# Computed lattice parameter a, lattice parameter b and band gap for crystals of space group Cm

For 7 crystals of space group Cm, the lattice parameter a, lattice parameter b and band gap were calculated with LDA+U. The calculations were performed with SIESTA, and the results are collected in the table.

| crystal | a (Å) | b (Å) | band gap (eV) |
|---|---|---|---|
| Ta3VN4O4 | 12.7088 | 3.8152 | 1.393 |
| Ta3SbN4O4 | 13.0113 | 3.8521 | 1.977 |
| MgTaVO6 | 9.4476 | 3.6237 | 2.573 |
| MgVSbO6 | 9.5081 | 3.6951 | 2.038 |
| Ta3NbN4O4 | 12.9573 | 3.8318 | 1.938 |
| MgNbVO6 | 9.4615 | 3.6130 | 2.633 |
| Ta3BiN4O4 | 13.2235 | 3.8586 | 0.844 |

- The lattice parameter a ranges from 9.4476 Å for MgTaVO6 to 13.2235 Å for Ta3BiN4O4.
- Where the lattice parameter a is larger, the lattice parameter b is mostly larger too.
- This trend is not followed by MgNbVO6 and MgTaVO6. For MgNbVO6, the lattice parameter a is 9.4615 Å and the lattice parameter b is 3.6130 Å, while for MgTaVO6 they are 9.4476 Å and 3.6237 Å. Thus the lattice parameter a of MgNbVO6 is larger, but its lattice parameter b is smaller.

The calculations do not establish that each of these crystals can be made, and several are known only as hypothetical structures.